Table of change in volume per atom, distance to the site's neighbours and substitution energy: lead-doped crystals

The change in volume per atom, distance to the site's neighbours and substitution energy below were calculated for 9 lead-doped crystals with SevenNet-l3i5+D3(BJ), using SevenNet.

| crystal | crystal structure | defect | change in volume (%) | mean distance to neighbours (Å) | substitution energy (eV) |
|---|---|---|---|---|---|
| YGa2InN4 | I-4 | Pb-doped, cell of 32 atoms | 0.21 | 2.270 | 4.7 |
| Ag3SbS3 | R3c | Pb-doped, cell of 28 atoms | -0.92 | 2.727 | -0.2 |
| AlInO3 | R32 | Pb-doped, cell of 40 atoms | 3.72 | 2.296 | 6.0 |
| Al2Ru | Fddd | Pb-doped, cell of 48 atoms | 1.60 | 2.728 | 3.0 |
| AlGa2SbP2 | Imm2 | Pb-doped, −2.25% biaxial strain in the (001) plane, cell of 30 atoms | 1.80 | 2.757 | 1.3 |
| GaAlN2 | R3m | Pb-doped, cell of 28 atoms | 4.04 | 2.210 | 5.4 |
| GaCo3SnS2 | R-3m | Pb-doped, cell of 28 atoms | 2.92 | 2.817 | 0.3 |
| Al5As3P2 | R3m | Pb-doped, cell of 30 atoms | 2.47 | 2.675 | 1.8 |
| CaP | P-62m | Pb-doped, cell of 36 atoms | 2.58 | 2.531 | 2.0 |

Crystals with a larger distance to the site's neighbours mostly have a lower substitution energy. Against this tendency, the distance to the site's neighbours of Pb-doped Al2Ru exceeds that of Pb-doped Al5As3P2 (2.728 Å against 2.675 Å), while its substitution energy is higher: 3.0 eV against 1.8 eV. Distance to the site's neighbours barely separates Pb-doped Ag3SbS3 from Pb-doped Al2Ru (2.727 Å, 2.728 Å). Substitution energy does: -0.2 eV against 3.0 eV.